### Calculated density of states near the Fermi level and volume per atom for crystals that contain niobium

The table below lists the density of states near the Fermi level and volume per atom of 7 crystals that contain niobium, calculated with HISS+SOC in the unnamed plane-wave code.

```json
[
  {"crystal": "NbGaN2", "structure": "P3m1", "DOS within 0.2 eV of the Fermi level (states/eV per atom)": 0.3, "volume per atom (Å³)": 12.203},
  {"crystal": "Nb6CN2", "structure": "P-31m", "DOS within 0.2 eV of the Fermi level (states/eV per atom)": 0.3, "volume per atom (Å³)": 13.323},
  {"crystal": "TaNbN", "structure": "P4/nmm", "DOS within 0.2 eV of the Fermi level (states/eV per atom)": 0.4, "volume per atom (Å³)": 12.905},
  {"crystal": "NbV2C", "structure": "Cmcm", "DOS within 0.2 eV of the Fermi level (states/eV per atom)": 0.3, "volume per atom (Å³)": 11.546},
  {"crystal": "NbV3", "structure": "P4/mmm", "DOS within 0.2 eV of the Fermi level (states/eV per atom)": 1.3, "volume per atom (Å³)": 14.216},
  {"crystal": "NbAlN2", "structure": "P3m1", "DOS within 0.2 eV of the Fermi level (states/eV per atom)": 0.4, "volume per atom (Å³)": 11.736},
  {"crystal": "NbVN2", "structure": "P3m1", "DOS within 0.2 eV of the Fermi level (states/eV per atom)": 0.2, "volume per atom (Å³)": 11.459}
]
```

In terms of volume per atom, NbV3 comes out on top with 14.216 Å³, and NbVN2 at the bottom with 11.459 Å³. A higher density of states near the Fermi level mostly goes together with a larger volume per atom in this table. A counterexample is given by NbAlN2 and Nb6CN2. Although NbAlN2 has the higher density of states near the Fermi level (0.4 states/eV per atom against 0.3 states/eV per atom), a smaller volume per atom is obtained for it (11.736 Å³ against 13.323 Å³).